### Estimated Vickers hardness and Debye temperature in crystals of space group Imm2

Below are 11 crystals of space group Imm2. For each, the estimated Vickers hardness and Debye temperature are given. The values come from PET-OMat-S calculations in UPET 0.3.1.

```
crystal        estimated Vickers hardness (GPa)  elastic Debye temperature (K)
Ga5P4N                                        8                         443.22
AlGa2In5As2N6                                 7                         360.19
GaIn4SbAs4                                    4                         235.78
Ga5As4N                                       6                         338.73
AlGa2SbAs2                                    5                         298.59
Al3SbAs2                                      5                         342.56
GaIn4P5                                       5                         308.46
Ga4InSb2As3                                   4                         258.29
Si7Ge3Sn4                                     6                         333.23
AlIn2SbAs2                                    4                         246.87
In5As3P2                                      4                         257.47
```

- The Debye temperature is highest for Ga5P4N, 443.22 K, and lowest for GaIn4SbAs4, 235.78 K.
- There is a positive tendency. Where the estimated Vickers hardness is higher, the Debye temperature is mostly higher too.
- Compare Si7Ge3Sn4 and Al3SbAs2. The estimated Vickers hardness of Si7Ge3Sn4 is higher: 6 GPa against 5 GPa. But its Debye temperature is lower: 333.23 K against 342.56 K.
- The mean Debye temperature is 380.71 K for the 3 crystals that contain nitrogen, and 285.16 K for the rest.

Not every crystal here has been made. Calculations of this kind cannot tell which ones can be.